This table contains isotopically pure lattice thermal conductivity at 300 K, effective hole mass, effective electron mass and density of 7 crystals of three elements. The values come from PBEsol calculations run in VASP.

| crystal | lattice thermal conductivity at 300 K, single isotopes (W/(m K)) | hole mass (mₑ) | electron mass (mₑ) | density (g/cm³) |
|---|---|---|---|---|
| AlGa2As3 (I-4m2) | 29.46 | 0.13 | 0.05 | 4.750 |
| Cd3HgS4 (P3m1) | 3.59 | 0.20 | 0.07 | 5.531 |
| GaAl3As4 (P3m1) | 36.77 | 0.21 | 0.10 | 4.087 |
| GeSn3O8 (Cmmm) | 26.42 | 1.42 | 0.18 | 6.708 |
| Mg2ZnO3 (I4/mmm) | 19.07 | 0.83 | 0.29 | 4.728 |
| ScAgSe2 (P-3m1) | 1.22 | 0.23 | 0.40 | 6.200 |
| Sc2InN3 (P-3m1) | 11.98 | 0.39 | 0.51 | 5.860 |

Effective hole mass and effective electron mass tend to move together here. Crystals with a larger effective hole mass mostly show a larger effective electron mass. The tendency does not hold for GeSn3O8 compared with ScAgSe2. With effective hole mass values of 1.42 mₑ and 0.23 mₑ, their effective electron masses are 0.18 mₑ and 0.40 mₑ, so the effective electron mass of GeSn3O8 is smaller.